**Table of minimum direct gap and mean nearest-neighbour distance for crystals that contain germanium**

The table below lists the minimum direct gap and mean nearest-neighbour distance of 11 crystals that contain germanium, all calculated with PBEsol in SIESTA.

| crystal | structure | minimum direct gap (eV) | mean nearest-neighbour distance (Å) |
|---|---|---|---|
| Si2GePbO8 | P3m1 | 0.386 | 1.698 |
| Mg3Si2GeN6 | P31m | 0.753 | 1.813 |
| Si3Ge3N8 | Imm2 | 1.956 | 1.868 |
| Sc2ZnGeO6 | I4/m | 2.009 | 1.934 |
| ZnGeO3 | Pnma | 1.735 | 1.936 |
| ZrGeO4 | P-4m2 | 0.815 | 1.969 |
| La2MgGeO6 | R-3 | 4.369 | 2.028 |
| Ca6GeO8 | Fm-3m | 2.737 | 2.181 |
| Si3Ge2 | C2/m | 0.786 | 2.386 |
| Ge4Sn4Te7Se | Cm | 0.287 | 2.892 |
| Ge2SnTe3 | Cm | 0.363 | 2.908 |

The largest mean nearest-neighbour distance belongs to Ge2SnTe3 (2.908 Å). The smallest mean nearest-neighbour distance belongs to Si2GePbO8 (1.698 Å). Knowing the mean nearest-neighbour distance of a crystal here tells us little about its minimum direct gap.